In the table, 10 sheets that contain tellurium are listed together with their energy above the bulk and mean nearest-neighbour distance, obtained from PBE+D3(BJ) calculations performed in GPAW.

```
crystal             form  energy above the bulk (J/m²)  mean nearest-neighbour distance (Å)
CdPbTe2         2 layers                           0.3                                 2.89
HgPbTeSe        2 layers                           0.3                                 2.81
NbAlTe4         2 layers                           0.5                                 2.74
VAlTe4      single layer                           0.5                                 2.73
In2TeSe         2 layers                           0.3                                 2.72
Hf3Te2SeS3      2 layers                           0.4                                 2.63
In4Te3S3    single layer                           0.4                                 2.61
PdPtTe2Se2  single layer                           0.9                                 2.59
Mo2TeSe3    single layer                           0.6                                 2.56
W3TeS5          2 layers                           0.6                                 2.44
```

Of the crystals listed, CdPbTe2 has the largest mean nearest-neighbour distance, 2.89 Å, and W3TeS5 has the smallest mean nearest-neighbour distance, 2.44 Å. In general, the mean nearest-neighbour distance is smaller where the energy above the bulk is higher. Compare NbAlTe4 and In2TeSe: the energy above the bulk is higher for NbAlTe4 (0.5 J/m² against 0.3 J/m²), whereas the mean nearest-neighbour distance of NbAlTe4 is larger (2.74 Å against 2.72 Å). This does not follow the tendency.